**Computed band gap and ionisation energy for single layers**

Below are 9 single layers with their band gap and ionisation energy. We computed them with PW91, using PySCF. All crystal structures had been relaxed with PBEsol before these calculations.

| crystal | band gap (eV) | ionisation energy (eV) |
|---|---|---|
| WMoSe4 | 1.6 | 5.15 |
| HgPSe2S | 1.5 | 5.93 |
| WMoTe2Se2 | 1.3 | 4.88 |
| WMoTe4 | 1.2 | 4.80 |
| CuCl2 | 1.1 | 7.03 |
| CuBrCl | 0.8 | 6.57 |
| SbAsTe2S | 0.6 | 4.77 |
| CrGeTe3 | 0.3 | 4.99 |
| CrSnTe3 | 0.2 | 4.94 |

Across the table, the ionisation energy ranges from 4.77 eV for SbAsTe2S to 7.03 eV for CuCl2. Knowing the band gap of a crystal here does not tell much about its ionisation energy. For the 5 crystals that contain tellurium, the ionisation energy averages 4.88 eV. The remaining crystals average 6.17 eV.